**Lattice parameter a and density of crystals of space group I4/mmm that contain carbon**

The table below gives lattice parameter a and density for 16 crystals of space group I4/mmm that contain carbon, calculated with LDA using Quantum ESPRESSO 7.5. The mean atomic mass in the table is not a result of the calculations. It follows directly from the formula. Expect volumes from LDA to be slightly below measured ones, and densities slightly above.

```
crystal    mean atomic mass (u)  a (Å)  density (g/cm³)
Hf2TaC3                   95.66   3.20           13.779
ZrTa2C3                   81.53   3.17           12.020
ZrHf2C3                   80.71   3.25           11.014
Hf2TiC3                   73.48   3.18           10.789
HfNb2CN2                  67.39   3.13           10.341
Zr2HfCN2                  66.83   3.21            9.457
LaC2                      54.31   3.86            5.592
HfTi2CN2                  52.37   3.08            8.578
HfTi2C3                   51.71   3.11            8.145
Ti2Nb2CN3                 41.95   4.30            7.033
Ti2MoCN2                  38.62   2.98            6.807
ZrTi2C3                   37.17   3.13            5.757
Ti2VCN2                   31.12   2.92            5.779
Ti2VC3                    30.45   2.97            5.450
C                         12.01   4.33            3.429
Li2CN2                    10.78   3.56            1.626
```

The lattice parameter a ranges from 2.92 Å for Ti2VCN2 to 4.33 Å for C. Knowing the mean atomic mass of a crystal in this table tells you little about its lattice parameter a.